This table holds calculated maximum shift of a host atom and outward shift of the neighbours for 12 point defects in crystals that contain germanium. The method was LDA, run in GPAW.

| crystal | crystal structure | defect | max. shift of a host atom (Å) | mean outward shift of neighbours (Å) |
|---|---|---|---|---|
| Si9Ge | R3m | Si vacancy (site 1 of 9), cell of 29 atoms | 0.63 | −0.35 |
| Co2NiGe2 | P3m1 | Co vacancy (next to 3 Co, 6 Ge and 2 Ni), cell of 29 atoms | 0.07 | −0.01 |
| GeC7 | P-43m | C vacancy (next to 3 C and 1 Ge), cell of 31 atoms | 0.79 | −0.08 |
| SiGe3 | P6_3mc | Si vacancy, cell of 31 atoms | 0.68 | −0.30 |
| Si5Ge4Sn3 | P3m1 | Si-on-Ge antisite (site 2 of 4), cell of 36 atoms | 0.04 | −0.04 |
| SiGe2Sn | Cm | Si vacancy (site 3 of 3), cell of 23 atoms | 2.03 | −0.54 |
| SiGe | P3m1 | Si vacancy (site 1 of 6), cell of 47 atoms | 0.38 | −0.17 |
| Si2GeSn | Pmm2 | Sn vacancy, +2% biaxial strain in the (001) plane, cell of 31 atoms | 0.55 | −0.41 |
| SiGe6Sn | P3m1 | Si vacancy, cell of 31 atoms | 1.93 | −0.54 |
| Nb3Ge | Pm-3n | Nb vacancy, cell of 31 atoms | 0.17 | 0.00 |
| WMoSi3Ge | P4mm | Si-on-Ge antisite, cell of 24 atoms | 0.03 | −0.02 |
| SiGe9 | R3m | Ge vacancy (site 2 of 9), cell of 29 atoms | 0.48 | −0.46 |

Take the averages. The 9 crystals that contain silicon come to −0.31 Å in outward shift of the neighbours, and the rest to −0.03 Å. Compare the outward shift of the neighbours with the maximum shift of a host atom. In most cases the crystal whose outward shift of the neighbours is larger has the smaller maximum shift of a host atom. The C vacancy in GeC7 is an exception. Its outward shift of the neighbours is larger than that of the Ge vacancy in SiGe9 (−0.08 Å against −0.46 Å). Yet its maximum shift of a host atom is larger: 0.79 Å against 0.48 Å.